Drude plasma energy and c-axis product of resistivity and mean free path across a set of crystals of space group I-4m2

Using the unnamed code with PBEsol, the Drude plasma energy and c-axis product of resistivity and mean free path were calculated for 7 crystals of space group I-4m2, and the results are collected in the table below.

| crystal | Drude plasma energy (eV) | c-axis product of resistivity and mean free path (×10⁻¹⁶ Ω m²) |
|---|---|---|
| CuAg2Sn | 6.6 | 15.452 |
| SrCuAgGe2 | 5.7 | 10.162 |
| WMoN | 5.3 | 10.431 |
| HfNiRuSi2 | 4.7 | 8.705 |
| RuMoN | 4.2 | 9.776 |
| BaMgGa3 | 4.0 | 24.475 |
| Cu2AgRu | 2.9 | 13.253 |

BaMgGa3 has the largest c-axis product of resistivity and mean free path in the table (24.475 ×10⁻¹⁶ Ω m²), while the smallest c-axis product of resistivity and mean free path belongs to HfNiRuSi2 (8.705 ×10⁻¹⁶ Ω m²). Knowing the Drude plasma energy of a crystal here does not say much about its c-axis product of resistivity and mean free path.